### Crystals of space group R3 that contain selenium: calculated volume per atom, band gap and formation energy

The table that follows reports the volume per atom, band gap and formation energy of 8 crystals of space group R3 that contain selenium, each calculated with PBEsol in the unnamed code. It is usual for PBEsol to give band gaps that are smaller than those found by measurement.

| crystal | volume per atom (Å³) | band gap (eV) | formation energy (eV/atom) |
|---|---|---|---|
| Mg6Se5S | 25.508 | 2.59 | -1.25 |
| Zn6Se5S | 21.811 | 1.39 | -0.69 |
| Cd6Se5S | 27.522 | 0.61 | -0.58 |
| Mg2SiGeSe6 | 21.587 | 0.27 | -0.58 |
| TiCr3Se6 | 18.625 | 0.00 | -0.63 |
| AlGa2InSe6 | 22.007 | 0.00 | -0.52 |
| TiNiBi2Se6 | 23.495 | 0.00 | -0.44 |
| Hg6Se5S | 28.239 | 0.00 | -0.20 |

Along Zn6Se5S 1.39 eV, Cd6Se5S 0.61 eV, Hg6Se5S 0.00 eV, a series in which a single element moves down its group, the band gap decreases step by step. There is a broad tendency for the band gap to be smaller in crystals whose formation energy is higher. Compare Cd6Se5S with TiCr3Se6. The formation energy is higher for Cd6Se5S (-0.58 eV/atom against -0.63 eV/atom), but the band gap of Cd6Se5S is larger (0.61 eV against 0.00 eV). Of the entries, 4 crystals contain sulfur, and their mean band gap is 1.15 eV, whereas the remaining crystals average 0.07 eV.